## Crystals with the antifluorite structure: calculated lattice parameter a and density

The lattice parameter a and density of 11 crystals with the antifluorite structure are tabulated below. I obtained them from calculations with CHGNet 0.3.0, carried out in the chgnet package. The column with the mean atomic mass comes from the formula alone.

\begin{tabular}{lrrr}
\hline
crystal & a (Å) & density (g/cm³) & mean atomic mass (u) \\
\hline
Ga2Au & 6.2100 & 9.33 & 112.1 \\
Rb2Te & 8.6044 & 3.11 & 99.5 \\
Al2Au & 6.0556 & 7.51 & 83.6 \\
Rb2S & 7.8178 & 2.82 & 67.7 \\
Mg2Sn & 6.8132 & 3.51 & 55.8 \\
Li2Te & 6.5038 & 3.42 & 47.2 \\
Mg2Ge & 6.4236 & 3.04 & 40.4 \\
Li2Se & 5.9979 & 2.86 & 31.0 \\
Mg2Si & 6.3624 & 1.98 & 25.6 \\
Be2C & 4.3315 & 2.46 & 10.0 \\
Li2O & 4.6494 & 1.97 & 10.0 \\
\hline
\end{tabular}

Crystals with a higher density tend to have a higher mean atomic mass as well, though not in every case. An example against the trend: Mg2Sn has a higher density than Rb2Te, 3.51 g/cm³ compared with 3.11 g/cm³, and still a lower mean atomic mass, 55.8 u compared with 99.5 u. The atoms of Rb2Te are heavier than those of Mg2Sn, yet Rb2Te is less dense. Each atom takes up more room (53.09 Å³ against 26.36 Å³), and that explains it. A further counterexample is Li2Te compared with Rb2S. The density of Li2Te is higher (3.42 g/cm³ vs. 2.82 g/cm³), while its mean atomic mass of 47.2 u is lower than the 67.7 u I computed for Rb2S. Rb2S is the less dense of the two even though its atoms are heavier. The reason is its volume per atom, which is 39.82 Å³ for Rb2S and 22.93 Å³ for Li2Te. Ga2Au has the highest density in the table, at 9.33 g/cm³, and Li2O the lowest density, at 1.97 g/cm³.